A table of band gaps for crystals that contain oxygen

The table below collects the band gaps for 12 crystals that contain oxygen, computed with PW91 in GPAW. Just so it's clear where the structures come from, they had been relaxed with PBEsol beforehand, not with the method used for these values. Keep in mind that the mean atomic mass is not an output of the calculations, because the formula fixes it.

| crystal | structure | mean atomic mass (u) | band gap (eV) |
|---|---|---|---|
| SrZrFe2O6 | R32 | 38.7 | 0.00 |
| Mg2CuO3 | Immm | 26.7 | 0.00 |
| TaNbAg2O6 | R-3 | 58.6 | 1.41 |
| ZrTiSn2O6 | P4/mmm | 47.3 | 1.18 |
| K2NiO2 | I4/mmm | 33.8 | 0.83 |
| B2O3 | P3_121 | 13.9 | 6.47 |
| Zr2HfTiO8 | P-42m | 44.7 | 3.43 |
| TiV3O8 | P2/m | 27.4 | 0.00 |
| HfTiV2O8 | Pm | 38.0 | 0.00 |
| BaCaNb2O6 | P4/mmm | 45.9 | 0.00 |
| Y2AsPO8 | I-4m2 | 34.3 | 4.35 |
| ZrTiO4 | Pmn2_1 | 33.8 | 3.36 |

As for band gap and mean atomic mass, I can't see a clear link between them in these numbers.